This table covers 6 elemental crystals. The product of resistivity and mean free path, elastic constant C12 and Drude plasma energy shown for each were computed with LDA, and the runs were done in SIESTA 5.4.2.

```
crystal	resistivity × mean free path (×10⁻¹⁶ Ω m²)	C12 (GPa)	Drude plasma energy (eV)
Al (fcc)	4.95	69.1	12.6
In (I4/mmm)	6.75	44.4	11.0
Pb (fcc)	7.90	44.9	9.7
Nb (bcc)	3.77	152.5	9.6
Pd (fcc)	3.97	213.9	7.6
Sb (R-3m)	70.22	29.4	2.6
```

As a rule, the product of resistivity and mean free path is smaller where the elastic constant C12 is higher, with some exceptions. One exception is Pb, with an elastic constant C12 of 44.9 GPa and a product of resistivity and mean free path of 7.90 ×10⁻¹⁶ Ω m², compared with In, with an elastic constant C12 of 44.4 GPa and a product of resistivity and mean free path of 6.75 ×10⁻¹⁶ Ω m². Its elastic constant C12 is higher, but its product of resistivity and mean free path is larger. Of all the crystals listed, Sb has the largest product of resistivity and mean free path (70.22 ×10⁻¹⁶ Ω m²) and Nb the smallest (3.77 ×10⁻¹⁶ Ω m²).